**Computed Young's modulus, elastic constant C13, minimum direct gap and longitudinal speed of sound for crystals of space group P-6m2**

For 7 crystals of space group P-6m2, I calculated the Young's modulus, elastic constant C13, minimum direct gap and longitudinal speed of sound with r2SCAN as implemented in the unnamed code. The results are collected in the following table.

```
crystal     Young's modulus (GPa)  C13 (GPa)  minimum direct gap (eV)  longitudinal speed of sound (km/s)
K2ZnCdSb2                    43.6          8                      0.2                                 3.5
SiGe                        150.8         27                      0.8                                 6.5
RbSr2AsBr2                   35.6         11                      0.9                                 3.4
Na6BiSb                      32.5          4                      0.6                                 3.4
ScAlBi2O6                   132.4        132                      2.0                                 5.6
SiC                         402.9         28                      3.2                                11.9
SiSn                        101.9         23                      0.4                                 5.1
```

There is a general tendency for the longitudinal speed of sound to be higher when the Young's modulus is higher. Separating the 3 crystals that contain silicon from the rest gives mean longitudinal speeds of sound of 7.8 km/s and 4.0 km/s, respectively.